### Table of longitudinal speed of sound and Poisson's ratio for crystals with the bcc structure

The following table gives calculated values of longitudinal speed of sound and Poisson's ratio for 8 crystals with the bcc structure. All calculations used PET-MAD-S 1.6 and were run in UPET.

| crystal | longitudinal speed of sound (km/s) | Poisson's ratio |
|---|---|---|
| Ta | 3.331 | 0.3794 |
| Cr | 6.518 | 0.1882 |
| V | 4.964 | 0.4046 |
| Sb | 3.208 | 0.3790 |
| W | 4.578 | 0.2719 |
| Ba | 2.194 | 0.2001 |
| Mo | 5.547 | 0.2547 |
| Nb | 3.720 | 0.4641 |

The highest Poisson's ratio in the table belongs to Nb, with 0.4641. The lowest belongs to Cr, with 0.1882. No clear trend connects the longitudinal speed of sound with the Poisson's ratio for these crystals.